Point defects in crystals that contain tin: density of states near the Fermi level, distance to the site's neighbours and change in volume per atom

Each row of the table is one of 12 point defects in crystals that contain tin. The columns give the density of states near the Fermi level, distance to the site's neighbours and change in volume per atom. All entries were obtained with r2SCAN in the unnamed code.

```json
[
  {"crystal": "SiGe6Sn", "crystal structure": "R3m", "defect": "C-doped, cell of 32 atoms", "DOS within 0.4 eV of the Fermi level (states/eV per atom)": 0.07, "mean distance to neighbours (Å)": 2.127, "change in volume (%)": -3.33},
  {"crystal": "Si2Sn", "crystal structure": "C2/m", "defect": "25% As", "DOS within 0.4 eV of the Fermi level (states/eV per atom)": 0.24, "mean distance to neighbours (Å)": 2.618, "change in volume (%)": -2.91},
  {"crystal": "InAuPd2Sn", "crystal structure": "P3m1", "defect": "Fe-doped, cell of 30 atoms", "DOS within 0.4 eV of the Fermi level (states/eV per atom)": 0.42, "mean distance to neighbours (Å)": 2.792, "change in volume (%)": -0.49},
  {"crystal": "GeSn2C", "crystal structure": "P-4m2", "defect": "P-doped, cell of 32 atoms", "DOS within 0.4 eV of the Fermi level (states/eV per atom)": 0.13, "mean distance to neighbours (Å)": 2.557, "change in volume (%)": -0.39},
  {"crystal": "SiGe3Sn2", "crystal structure": "P3m1", "defect": "5.56% In", "DOS within 0.4 eV of the Fermi level (states/eV per atom)": 0.08, "mean distance to neighbours (Å)": 2.592, "change in volume (%)": -0.14},
  {"crystal": "SiGe5Sn4", "crystal structure": "Imm2", "defect": "5% Sb", "DOS within 0.4 eV of the Fermi level (states/eV per atom)": 0.10, "mean distance to neighbours (Å)": 2.661, "change in volume (%)": 0.45},
  {"crystal": "Si5Ge3Sn6", "crystal structure": "Cm", "defect": "16.7% Sb", "DOS within 0.4 eV of the Fermi level (states/eV per atom)": 0.23, "mean distance to neighbours (Å)": 2.791, "change in volume (%)": 0.47},
  {"crystal": "Au2PdSn3", "crystal structure": "P-3m1", "defect": "16.7% Zn", "DOS within 0.4 eV of the Fermi level (states/eV per atom)": 0.36, "mean distance to neighbours (Å)": 2.793, "change in volume (%)": 0.77},
  {"crystal": "CoSn2", "crystal structure": "I4/mcm", "defect": "25% Sb", "DOS within 0.4 eV of the Fermi level (states/eV per atom)": 0.51, "mean distance to neighbours (Å)": 3.146, "change in volume (%)": 0.84},
  {"crystal": "Sn", "crystal structure": "I4/mmm", "defect": "3.12% Pb", "DOS within 0.4 eV of the Fermi level (states/eV per atom)": 0.53, "mean distance to neighbours (Å)": 3.408, "change in volume (%)": 0.91},
  {"crystal": "Si2Ge2SnC", "crystal structure": "Cm", "defect": "16.7% Bi", "DOS within 0.4 eV of the Fermi level (states/eV per atom)": 0.16, "mean distance to neighbours (Å)": 2.363, "change in volume (%)": 1.07},
  {"crystal": "Cu5AuSn2", "crystal structure": "Amm2", "defect": "25% Pb", "DOS within 0.4 eV of the Fermi level (states/eV per atom)": 0.27, "mean distance to neighbours (Å)": 2.905, "change in volume (%)": 2.46}
]
```

In most pairs of crystals, the one with the higher density of states near the Fermi level also has the larger distance to the site's neighbours. Fe-doped InAuPd2Sn does not fit this pattern when set beside Cu5AuSn2 with 25% Pb. Its density of states near the Fermi level is higher, 0.42 states/eV per atom against 0.27 states/eV per atom. Its distance to the site's neighbours is smaller, 2.792 Å against 2.905 Å. A further exception involves Si2Ge2SnC with 16.7% Bi and SiGe3Sn2 with 5.56% In. The density of states near the Fermi level is 0.16 states/eV per atom for Si2Ge2SnC with 16.7% Bi and 0.08 states/eV per atom for SiGe3Sn2 with 5.56% In. So Si2Ge2SnC with 16.7% Bi has the higher density of states near the Fermi level. Its distance to the site's neighbours of 2.363 Å is nevertheless smaller than the 2.592 Å of SiGe3Sn2 with 5.56% In. The 6 crystals that contain germanium have a mean density of states near the Fermi level of 0.13 states/eV per atom. The others have a mean of 0.39 states/eV per atom.